Table of crystals of space group I4/mcm that contain indium with their computed lattice parameter c, mean nearest-neighbour distance and basal-plane product of resistivity and mean free path

The table below lists 8 crystals of space group I4/mcm that contain indium with their lattice parameter c, mean nearest-neighbour distance and basal-plane product of resistivity and mean free path. All of these values come from PBEsol calculations run in the unnamed plane-wave code.

| crystal | c (Å) | mean nearest-neighbour distance (Å) | basal-plane product of resistivity and mean free path (×10⁻¹⁶ Ω m²) |
|---|---|---|---|
| Na2In | 5.905 | 3.191 | 29.98 |
| In2Pt | 5.505 | 2.811 | 10.25 |
| InAu2 | 8.070 | 2.782 | 14.32 |
| In2Ir | 5.708 | 2.775 | 8.97 |
| In2Cu | 5.307 | 2.750 | 8.36 |
| In2Rh | 5.780 | 2.748 | 7.95 |
| In2Ni | 5.395 | 2.701 | 9.61 |
| In2Co | 5.645 | 2.649 | 7.92 |

As a rough pattern, crystals with a larger basal-plane product of resistivity and mean free path also tend to have a larger mean nearest-neighbour distance, though not every pair follows it. In2Ni and In2Cu go against the trend. In2Ni has the larger basal-plane product of resistivity and mean free path of the two (9.61 ×10⁻¹⁶ Ω m² versus 8.36 ×10⁻¹⁶ Ω m²), but its mean nearest-neighbour distance of 2.701 Å is smaller than the 2.750 Å we get for In2Cu. If you scan the mean nearest-neighbour distance column, the top value belongs to Na2In with 3.191 Å and the bottom value to In2Co with 2.649 Å.